# Point defects in crystals that contain calcium, defect formation energy and density of states near the Fermi level

For 12 point defects in crystals that contain calcium I calculated the defect formation energy and density of states near the Fermi level with r2SCAN, running the calculations in VASP 6.6.1. The table lists the results.

```
crystal	crystal structure	defect	defect formation energy (eV)	DOS within 0.4 eV of the Fermi level (states/eV per atom)
CaPd3O4	Pm-3n	Ca vacancy, cell of 31 atoms	6.9	0.26
CaMgHf2P4	P4/mmm	Mg-on-Hf antisite, cell of 64 atoms	2.3	0.25
CaAg	Cmcm	Ca vacancy, cell of 23 atoms	2.0	0.50
SrCaCu2P2	P-3m1	Ca-on-Cu antisite, cell of 24 atoms	1.8	0.30
SrCa	P4/mmm	Sr vacancy, cell of 31 atoms	1.2	1.19
Ba3Ca	P6_3/mmc	Ba vacancy, cell of 23 atoms	1.1	1.69
Ba2CaNb4PbO12	I4/mmm	Nb vacancy, cell of 39 atoms	1.0	0.15
Ca2In8Ag	P4/mmm	In vacancy (site 2 of 3), cell of 32 atoms	0.9	0.41
CaAl2Ni3	P6/mmm	Al-on-Ni antisite, cell of 36 atoms	0.6	0.45
CaLaCd2	Heusler	Ca-on-La antisite, cell of 32 atoms	0.3	0.64
CaAu2Ge2	I4/mmm	Ca-on-Au antisite, cell of 25 atoms	-0.4	0.28
Ca3Cu2Cl2O4	I4/mmm	F interstitial, cell of 45 atoms	-1.7	0.15
```

In this table the Ca vacancy in CaPd3O4 reaches the highest defect formation energy, 6.9 eV, while the F interstitial in Ca3Cu2Cl2O4 has the lowest defect formation energy, −1.7 eV. Knowing the density of states near the Fermi level of a crystal in this table tells little about its defect formation energy.